## Calculated elastic constant C11, elastic constant C12, shear modulus and density for elemental crystals

Calculated elastic constant C11, elastic constant C12, shear modulus and density of 8 elemental crystals (PET-MAD-S 1.6, UPET).

| crystal | structure | C11 (GPa) | C12 (GPa) | shear modulus (GPa) | density (g/cm³) |
|---|---|---|---|---|---|
| Cs | bcc | 5 | 0.37 | 1.18 | 1.877 |
| S | P3_121 | 7 | 3.45 | 4.89 | 1.928 |
| Ge | diamond | 95 | 42.15 | 35.91 | 5.242 |
| Bi | Pm-3m | 120 | 10.27 | 23.24 | 10.072 |
| Al | I4/mmm | 132 | 53.55 | 31.25 | 2.813 |
| W | bcc | 410 | 145.48 | 125.76 | 19.155 |
| C | diamond | 1001 | 119.14 | 487.67 | 3.547 |
| Hf | fcc | 86 | 71.42 | 27.69 | 13.187 |

The density ranges from 1.877 g/cm³ for Cs to 19.155 g/cm³ for W. Elastic constant C12 and density tend to rise together. The trend does not hold for Al and Bi. Al has the higher elastic constant C12, 53.55 GPa against 10.27 GPa, but its density is lower, 2.813 g/cm³ against 10.072 g/cm³.